The table lists the Young's modulus, band gap and mean nearest-neighbour distance of 15 crystals with the zinc-blende structure, calculated with LDA in VASP.

| crystal | Young's modulus (GPa) | band gap (eV) | mean nearest-neighbour distance (Å) |
|---|---|---|---|
| ZnTe | 68 | 1.294 | 2.60 |
| MgS | 51 | 3.368 | 2.42 |
| AlN | 301 | 3.231 | 1.88 |
| BN | 905 | 4.378 | 1.55 |
| GeSn | 82 | 0.000 | 2.62 |
| CdS | 51 | 0.952 | 2.50 |
| CuO | 56 | 0.000 | 1.91 |
| BeSe | 138 | 2.398 | 2.21 |
| AlSb | 76 | 1.114 | 2.65 |
| GaBi | 59 | 0.000 | 2.71 |
| CdO | 44 | 0.000 | 2.17 |
| ZnS | 97 | 2.130 | 2.30 |
| GaP | 139 | 1.395 | 2.34 |
| NiO | 49 | 0.000 | 1.88 |
| AlP | 120 | 1.426 | 2.36 |

Crystals with a larger band gap tend to have a higher Young's modulus as well, though not without exception. Compare MgS with GeSn: the band gap is larger for MgS (3.368 eV) than for GeSn (0.000 eV), while the Young's modulus of MgS (51 GPa) is lower than that of GeSn (82 GPa). This is an exception to the tendency. With 905 GPa, the Young's modulus of BN is the highest in the table. The Young's modulus of CdO, 44 GPa, is the lowest.